This table covers 9 crystals of two elements. It shows density of states near the Fermi level, Fermi velocity and net spin moment per atom. Each value is an r2SCAN result from VASP 6.6.1. Each crystal structure was first relaxed with LDA, then used in these calculations.

```
crystal	structure	DOS within 0.2 eV of the Fermi level (states/eV per atom)	mean Fermi velocity (×10⁵ m/s)	net moment per atom (μB)
SmTe	NiAs type	2.35	0.51	3.0
SmTe	rock salt	1.02	1.66	2.9
FeO	rock salt	0.54	3.63	2.0
CoRh	Pmmn	0.89	3.27	1.2
CoPd	P-3m1	0.71	4.26	1.1
CoAg	WC type	0.49	5.63	0.9
Ce3Sn	Cu3Au type	1.87	2.15	0.8
FeW3	R-3m	0.57	5.44	0.6
NiPd	R-3m	0.65	4.71	0.6
```

As a rule, a larger net spin moment per atom goes with a lower Fermi velocity. Some crystals may not follow it. Take FeO and Ce3Sn. FeO has the larger net spin moment per atom, 2.0 μB against 0.8 μB. But its Fermi velocity is higher, 3.63 ×10⁵ m/s against 2.15 ×10⁵ m/s.